**Elastic constant C13, minimum optical phonon frequency, heat capacity at 300 K and Poisson's ratio for a set of crystals that contain phosphorus**

The table below lists the elastic constant C13, minimum optical phonon frequency, heat capacity at 300 K and Poisson's ratio of 10 crystals that contain phosphorus. All values were calculated with PET-OMAD-S in UPET.

```
crystal           C13 (GPa)  min. optical phonon at Γ (cm⁻¹)  isobaric heat capacity at 300 K (J/(K·mol of atoms))  Poisson's ratio
NaSrP (P-62m)         20.79                            89.17                                                    24             0.20
KSnP (P6_3mc)         16.86                            39.96                                                    24             0.26
In4AsP3 (R3m)         35.17                            38.99                                                    23             0.29
GaInP2 (R3m)          40.24                            56.73                                                    22             0.29
ZnGeP2 (I-42d)        58.39                            93.20                                                    22             0.25
Al2InAsP2 (P3m1)      40.94                            53.63                                                    22             0.30
AlPS4 (I-4)           22.93                            95.24                                                    21             0.23
Al6P5N (P31m)         49.88                            92.57                                                    20             0.30
InB3P4 (P-4m2)        90.20                            99.35                                                    18             0.26
NaPN2 (I-42d)        102.83                           150.47                                                    16             0.24
```

Looking at the elastic constant C13 column, the largest value is 102.83 GPa for NaPN2 and the smallest is 16.86 GPa for KSnP. Crystals with a higher elastic constant C13 mostly have a lower heat capacity at 300 K, though this is a tendency and not a strict rule. GaInP2 and AlPS4 go against this trend. GaInP2 has the higher elastic constant C13 of the two (40.24 GPa against 22.93 GPa), yet its heat capacity at 300 K (22 J/(K·mol of atoms)) is higher than that of AlPS4 (21 J/(K·mol of atoms)).